The table lists the band gaps of 8 crystals of four elements, calculated with GLLB-SC in GPAW. The structures used here are those relaxed with PBE. Mean atomic mass is derived from composition and is not a calculated result.

```
crystal      structure  mean atomic mass (u)  band gap (eV)
Zn3Cd2PbSe6         Cm                 91.83          2.205
Al3Ga2InN6          Cm                 34.94          3.377
MgZnCdS3          P3m1                 49.71          3.075
MgZn2CdSe4       P-42m                 72.92          2.379
ZnCdHgTe3           Cm                126.86          0.547
Sr2SiCO6           R32                 31.13          7.017
SiGeSnN4            Pm                 39.35          2.881
K6TaNbSe16          C2                 73.83          1.429
```

Crystals with a larger band gap mostly have a lower mean atomic mass. Zn3Cd2PbSe6 and K6TaNbSe16 run against the tendency. Zn3Cd2PbSe6 has the larger band gap, 2.205 eV against 1.429 eV, yet the higher mean atomic mass, 91.83 u against 73.83 u. The 4 crystals that contain cadmium have a mean band gap of 2.051 eV, the others one of 3.676 eV.